### Degree of spin polarisation near the Fermi level, density of states near the Fermi level and maximum atomic spin moment for crystals that contain germanium

For 6 crystals that contain germanium, degree of spin polarisation near the Fermi level, density of states near the Fermi level and maximum atomic spin moment were calculated with r2SCAN, using the unnamed plane-wave code. The mean atomic mass follows directly from the composition and was not calculated.

```
crystal   structure  degree of spin polarisation (%)  mean atomic mass (u)  DOS within 0.2 eV of the Fermi level (states/eV per atom)  max. spin moment of an atom (μB)
FeCo3Ge        Cmcm                               38                  61.1                                                       0.53                              3.05
AlFe6Ge2      P-62m                               52                  56.4                                                       0.46                              2.76
HfVGe2       P4/mmm                               52                  93.7                                                       0.45                              1.39
MnGe2        I4/mcm                               16                  66.7                                                       0.43                              2.51
Ru2Ge3       I4/mmm                               29                  84.0                                                       0.38                              0.62
CoGe      CsCl type                               32                  65.8                                                       0.25                              1.00
```

FeCo3Ge has the highest density of states near the Fermi level in the table, 0.53 states/eV per atom, and CoGe the lowest, 0.25 states/eV per atom. Where the density of states near the Fermi level is higher, the maximum atomic spin moment is usually larger too. Compare HfVGe2 and MnGe2: the density of states near the Fermi level is higher for HfVGe2 (0.45 states/eV per atom, against 0.43 states/eV per atom), but the maximum atomic spin moment is smaller (1.39 μB, against 2.51 μB).